Minimum direct gaps of crystals that contain boron

In this example, 14 crystals that contain boron are compared. Their minimum direct gaps were calculated with LDA, using GPAW 26.7.0. A different method, PBE+D3(BJ), had been used to relax the crystal structures before these calculations were made. The mean atomic mass in the table is not a result of the calculations. It follows directly from the formula.

| crystal | structure | mean atomic mass (u) | minimum direct gap (eV) |
|---|---|---|---|
| AlB7N8 | Cmm2 | 13.4 | 3.8 |
| ScB5N6 | P-62m | 15.3 | 2.3 |
| AlGa3B2N6 | P-6m2 | 28.5 | 1.8 |
| GaB3PN3 | Pmm2 | 21.9 | 1.6 |
| AlB3PN3 | Pmm2 | 16.6 | 1.6 |
| MgB2I8 | P-3m1 | 96.5 | 0.9 |
| AlB3P4 | Imm2 | 22.9 | 0.9 |
| AlGa2B3P6 | Amm2 | 32.1 | 0.8 |
| AlB5P6 | Amm2 | 22.2 | 0.8 |
| AlB3As4 | Imm2 | 44.9 | 0.7 |
| B6PN5 | P-6m2 | 13.8 | 0.5 |
| AlB3P4 | P-6m2 | 22.9 | 0.5 |
| InB3PN3 | Pmm2 | 27.5 | 0.3 |
| BNO2 | Pmm2 | 14.2 | 0.3 |

From these values, no clear connection between mean atomic mass and minimum direct gap can be drawn.